Calculations with GPAW at the LDA level furnish the band gaps of the 10 crystals of space group Imm2 that contain phosphorus collected in the following table. Structural relaxation had been carried out in advance with PBEsol. Unlike the other columns, the mean atomic mass is fixed by the formula alone and was not calculated.

```
crystal      band gap (eV)  mean atomic mass (u)
TaNbAsP               0.00                  94.9
AlIn2Sb2P             0.00                  88.5
Ga3SbP2               0.58                  65.5
Sn2Pb4P2O13           0.84                  63.6
AlSb2P3               0.00                  60.6
Ga2InP3               1.14                  57.9
ZrHfGa2P4F2           0.00                  57.1
Al2GaAs2P             1.35                  50.8
AlGaInP3              1.36                  50.7
Al2GaP3               1.52                  36.1
```

Ga2InP3 and ZrHfGa2P4F2 have almost the same mean atomic mass (57.9 u and 57.1 u), but clearly different band gaps: 1.14 eV and 0.00 eV. The mean atomic mass and the band gap broadly move in opposite directions: where the one is higher, the other is usually smaller. The tendency does not hold for Sn2Pb4P2O13 and ZrHfGa2P4F2. Although the mean atomic mass of Sn2Pb4P2O13 is higher (63.6 u as against 57.1 u), its band gap of 0.84 eV is larger than the 0.00 eV of ZrHfGa2P4F2. Another case of this kind concerns Ga3SbP2 and AlSb2P3. Although the mean atomic mass of Ga3SbP2 is higher (65.5 u, as opposed to 60.6 u for AlSb2P3), its band gap is larger, namely 0.58 eV against 0.00 eV. Averaged over the 6 crystals that contain gallium, the band gap is 0.99 eV, compared with 0.21 eV for the others.